# Computed volume per atom, density and formation energy in crystals that contain vanadium

The following table gives the volume per atom, density and formation energy of 9 crystals that contain vanadium. Every value in it was calculated with PBEsol in Quantum ESPRESSO.

| crystal | volume per atom (Å³) | density (g/cm³) | formation energy (eV/atom) |
|---|---|---|---|
| Ta3VC2N2 (P3m1) | 10.422 | 12.863 | -0.79 |
| YVAl6 (Cmmm) | 16.615 | 3.770 | -0.25 |
| TiV3Cr8 (P-4m2) | 12.340 | 6.915 | 0.00 |
| NbV2WS8 (Imm2) | 17.933 | 4.901 | -0.79 |
| VPtSi (Pnma) | 13.804 | 10.991 | -0.68 |
| Hf2Nb2VC5 (R3m) | 11.019 | 9.853 | -0.73 |
| ZrVMn (Imma) | 14.848 | 7.348 | -0.20 |
| VSnO4 (Pmn2_1) | 12.115 | 5.338 | -1.97 |
| VMnAs2 (P-3m1) | 14.929 | 7.111 | -0.36 |

On the whole, crystals with a larger volume per atom have a lower density, though the rule is not strict. Compare ZrVMn and VSnO4. The volume per atom is 14.848 Å³ for ZrVMn and 12.115 Å³ for VSnO4, the density 7.348 g/cm³ and 5.338 g/cm³. Here the crystal with the larger volume per atom has the higher density, contrary to the trend. Why is ZrVMn the denser one despite its larger volume per atom? Its mean atomic mass of 66 u exceeds the 39 u of VSnO4, and that outweighs the extra volume. If we sort the table by volume per atom, Ta3VC2N2 comes at one end with 10.422 Å³ and NbV2WS8 at the other with 17.933 Å³.